What the table holds is the Debye temperature, volume per atom, elastic constant C33 and band gap of 10 crystals that contain arsenic, and every value comes from an LDA calculation run in CP2K 2026.2.

```
crystal     structure  elastic Debye temperature (K)  volume per atom (Å³)  C33 (GPa)  band gap (eV)
Al4AsP3         I-42m                          500.2                  20.6        128          1.339
ZrTiCo2As2      P-4m2                          482.0                  14.7        319          1.133
Ga3AsP2          P3m1                          405.1                  20.5        174          1.153
Al3Sb2As         P3m1                          320.1                  26.3        122          0.545
CdSiAs2         I-42d                          302.3                  23.2         93          0.652
AlIn2As3         P3m1                          279.7                  25.8        122          0.180
GaIn2As3         P3m1                          266.2                  25.8        122          0.000
In6As5P          P3m1                          248.2                  27.2        112          0.000
Al3Bi2As         P3m1                          248.1                  27.8        107          0.000
AsPTe2Se          R3m                          246.5                  24.4         47          0.353
```

Of all the crystals here, Al4AsP3 gives the highest Debye temperature, 500.2 K, and AsPTe2Se the lowest Debye temperature, 246.5 K. On the whole, Debye temperature and band gap go up together, in the sense that crystals whose Debye temperature is higher mostly have a larger band gap. Take GaIn2As3 and AsPTe2Se, though. The Debye temperature of GaIn2As3 is higher, 266.2 K to 246.5 K, but its band gap, at 0.000 eV, is smaller than the 0.353 eV of AsPTe2Se. Averaging the Debye temperature over the 3 crystals that contain indium gives 264.7 K. Over the others it gives 357.8 K.

Because LDA usually gives volumes slightly smaller than measured, the densities it gives are slightly too high.